Each of the 11 point defects in crystals that contain sulfur below is given with its distance to the site's neighbours and density of states near the Fermi level. These were calculated with PBEsol in VASP.

| crystal | crystal structure | defect | mean distance to neighbours (Å) | DOS within 0.4 eV of the Fermi level (states/eV per atom) |
|---|---|---|---|---|
| Co2NiS4 | spinel | Fe-doped, cell of 28 atoms | 2.0835 | 0.56 |
| Co9S8 | Fm-3m | O-doped, cell of 34 atoms | 2.1037 | 0.46 |
| CoS2 | Pa-3 | 12.5% Se | 2.3191 | 0.63 |
| Ti2CuS4 | spinel | Pt-doped, cell of 28 atoms | 2.3936 | 0.45 |
| NaCu4S4 | P-3m1 | 6.25% Cl | 2.4984 | 0.36 |
| ZrSnSe2S2 | – | 16.7% Al, sheet | 2.5244 | 0.23 |
| Mo4Te5S3 | – | 10% As, sheet | 2.5552 | 0.40 |
| TlNi2S2 | I4/mmm | Sn-doped, cell of 25 atoms | 2.5995 | 0.80 |
| NbS2 | – | Bi-doped, sheet, cell of 36 atoms | 2.6507 | 0.40 |
| Co3Sn2S2 | R-3m | In-doped, cell of 28 atoms | 2.7145 | 0.54 |
| YS | rock salt | 12.5% Se | 2.8529 | 0.44 |

The distance to the site's neighbours is largest for YS with 12.5% Se (2.8529 Å) and smallest for Fe-doped Co2NiS4 (2.0835 Å). In this table, the distance to the site's neighbours does not clearly track the density of states near the Fermi level. The mean distance to the site's neighbours is 2.3052 Å for the 4 crystals that contain cobalt and 2.5821 Å for the rest.